### Mean nearest-neighbour distance and formation energy for crystals that contain niobium: calculated values

The following table holds calculated values of the mean nearest-neighbour distance and formation energy for 8 crystals that contain niobium. The calculations were done with LDA in GPAW 26.7.0.

```
crystal    structure  mean nearest-neighbour distance (Å)  formation energy (eV/atom)
TaNbRu2      Heusler                                 2.70                       -0.19
Nb6AuPt         Pm-3                                 2.60                       -0.29
NbMnAlCo       F-43m                                 2.53                       -0.38
Nb3Pt          Pm-3n                                 2.62                       -0.42
TaNbN2          P3m1                                 1.95                       -1.12
Li2NbSbO6        R-3                                 1.96                       -2.46
Ca2NbAlO6      Fm-3m                                 2.03                       -3.36
LuNbO4         P-4m2                                 2.04                       -3.36
```

For the 3 crystals that contain oxygen, the mean formation energy is -3.06 eV/atom. For the remaining ones, it is -0.48 eV/atom. The formation energy and the mean nearest-neighbour distance broadly rise together: the crystals with a higher formation energy mostly have a larger mean nearest-neighbour distance. An exception is seen with TaNbN2 and LuNbO4: TaNbN2 has the higher formation energy (-1.12 eV/atom against -3.36 eV/atom), yet its mean nearest-neighbour distance (1.95 Å) is smaller than that of LuNbO4 (2.04 Å).

These results say nothing about whether each crystal can be made, and some of the crystals exist only on paper.